For 7 crystals of space group Fmmm, the density, volume per atom and lattice parameter b were calculated with rev-vdW-DF2, using VASP, and are collected in the table below. The mean atomic mass is simply worked out from the formula, not obtained from the calculations.

```
crystal  density (g/cm³)  mean atomic mass (u)  volume per atom (Å³)   b (Å)
C                   2.27                  12.0                 8.785  4.2688
CoO2                4.05                  30.3                12.430  5.8078
NiO2                3.99                  30.2                12.566  6.1042
CuO2                4.19                  31.8                12.631  6.0835
AuN2                8.10                  75.0                15.376  6.7320
AuO2                7.67                  76.3                16.527  6.7262
Sn                  7.17                 118.7                27.505  4.8657
```

On the whole, the mean atomic mass and the volume per atom rise together: where the mean atomic mass is higher, the volume per atom is mostly larger too. An exception can be seen in CoO2 and NiO2. With a mean atomic mass of 30.3 u against 30.2 u, CoO2 has the higher mean atomic mass, and still its volume per atom is smaller: 12.430 Å³ against 12.566 Å³ for NiO2. No crystal in the table has a volume per atom above that of Sn, which is 27.505 Å³, and none has one below that of C, which is 8.785 Å³.